# Calculated work function and density of states near the Fermi level for a set of sheets that contain sulfur

For 12 sheets that contain sulfur, the work function and density of states near the Fermi level given below were computed with CP2K at the PBEsol level. All calculations were performed on structures previously relaxed at the PBE+D3(BJ) level.

| crystal | form | work function (eV) | DOS within 0.2 eV of the Fermi level (states/eV per atom) |
|---|---|---|---|
| ReWMo2S8 | 2 layers | 4.31 | 0.398 |
| TaS2 | turned 180°, S over a hollow | 6.04 | 0.723 |
| HfVS4 | single layer | 5.92 | 0.457 |
| TaMoSe2S2 | 2 layers | 5.72 | 0.584 |
| TaNbPdS6 | 2 layers | 5.66 | 0.164 |
| NbWS4 | 2 layers | 6.03 | 0.473 |
| TiMoS4 | 2 layers | 6.27 | 0.541 |
| NbMoS4 | single layer | 6.09 | 0.487 |
| ReSeS | 4 layers | 4.15 | 0.590 |
| NbWSe2S2 | single layer | 5.57 | 0.409 |
| NbWMoS6 | single layer | 5.90 | 0.370 |
| NbSeS | 4 layers | 5.76 | 0.858 |

No consistent trend connects the work function with the density of states near the Fermi level in the present data. The density of states near the Fermi level ranges from 0.164 states/eV per atom for TaNbPdS6 to 0.858 states/eV per atom for NbSeS. With work function values of 5.72 eV and 5.66 eV, TaMoSe2S2 and TaNbPdS6 are nearly matched, yet their density of states near the Fermi level is 0.584 states/eV per atom and 0.164 states/eV per atom, respectively.